# Computed elastic constant C13, Young's modulus, bulk modulus and density of crystals that contain beryllium

Calculations with LDA in GPAW 26.7.0 supplied the elastic constant C13, Young's modulus, bulk modulus and density shown for the 8 crystals that contain beryllium in this table.

```
crystal    structure  C13 (GPa)  Young's modulus (GPa)  bulk modulus (GPa)  density (g/cm³)
Be2CdS3        I-4m2      70.66                    108                  89             3.75
TiBeSi      P6_3/mmc      96.26                    274                 152             3.89
Be2AsI          P3m1       7.12                     59                  39             4.41
Be2CuAs2       P-3m1      73.84                    102                 102             5.60
BeCd2Te2S      I-4m2      49.24                     61                  59             5.62
BeCd2Se3       I-4m2      56.68                     61                  65             5.64
BeHgS2         P-4m2      70.41                     85                  82             6.10
TaBeSi      P6_3/mmc     120.28                    321                 200             9.78
```

Without exception, the ranking by bulk modulus matches the ranking by elastic constant C13.